### Crystals that contain ruthenium: maximum atomic spin moments

Here we look at 11 crystals that contain ruthenium. Their maximum atomic spin moments were calculated in the unnamed plane-wave code with HSEsol, and the table below shows the results. All calculations start from structures that were relaxed with PBE in a previous step. The mean atomic mass in the table is not a result of the calculations, since it follows directly from the chemical formula.

| crystal | max. spin moment of an atom (μB) | mean atomic mass (u) |
|---|---|---|
| BaRuO3 (cubic perovskite) | 1.27 | 57 |
| BaSrTiRuO6 (F-43m) | 1.18 | 47 |
| BaSrRuSnO6 (I-4) | 1.19 | 54 |
| BaCaRu2O6 (Imm2) | 1.13 | 48 |
| RuPbO3 (Imma) | 1.12 | 71 |
| SrRuO3 (Imma) | 1.17 | 47 |
| Sr2HfRuO6 (C2/m) | 1.21 | 55 |
| BaSrRu2O6 (Imm2) | 1.14 | 52 |
| NbRuO4 (Cmmm) | 0.72 | 43 |
| HfRuSn2O6 (C2/m) | 1.14 | 61 |
| Ba3Ru2SnO9 (Cmmm) | 1.17 | 58 |

If you compare the mean atomic mass with the maximum atomic spin moment, you will not find a consistent pattern in this table.